Listed are 11 films that contain nickel with their maximum atomic spin moment and surface energy, as calculated with PBEsol in Quantum ESPRESSO 7.5.

```
crystal         crystal structure    film  max. spin moment of an atom (μB)  surface energy (J/m²)
CoNi(11-20)                  R-3m   6.1 Å                             1.942                    2.8
Fe2Ni3Ru(110)              P4/mmm   7.1 Å                             2.929                    2.8
Fe3Ni2(110)                  C2/m  11.3 Å                             2.736                    2.6
NiPt(11-20)                  R-3m   8.0 Å                             0.958                    2.5
Ni5Pt(100)                   C2/m  18.4 Å                             0.821                    2.5
Fe3Co2Ni(110)              P4/mmm   6.0 Å                             2.891                    2.4
Mn2CoNiP2(100)             Pmn2_1   5.1 Å                             3.079                    2.3
Ni3Pd2(100)                  C2/m   3.7 Å                             0.925                    2.2
MnCoNi2(110)                F-43m   7.9 Å                             3.494                    2.2
FeNi2Pt(110)                 Pmmm   8.4 Å                             3.006                    2.1
NiMoSi(110)          half-Heusler   7.8 Å                             0.452                    2.0
```

In this set, the surface energy does not follow the maximum atomic spin moment in any clear way. Separating the 4 crystals that contain iron gives a mean maximum atomic spin moment of 2.890 μB for them and 1.667 μB for the rest.